The table below lists the estimated Vickers hardness and bulk modulus of 7 crystals that contain phosphorus, calculated with PBEsol+D3 in SIESTA.

```
crystal            estimated Vickers hardness (GPa)  bulk modulus (GPa)
In3AsP2 (C222_1)                                4.4                  64
Al3SbAsP (P3m1)                                 5.5                  69
AlP (zinc blende)                               6.8                  87
In3AsP2 (Imm2)                                  4.4                  64
AlInSbP (P3m1)                                  4.3                  61
Al3AsP2 (Imm2)                                  6.5                  82
BP (zinc blende)                               24.1                 163
```

The 3 crystals that contain indium have a mean bulk modulus of 63 GPa, the others one of 100 GPa. With 163 GPa, the bulk modulus of BP is the highest in this table. The bulk modulus of AlInSbP, 61 GPa, is the lowest.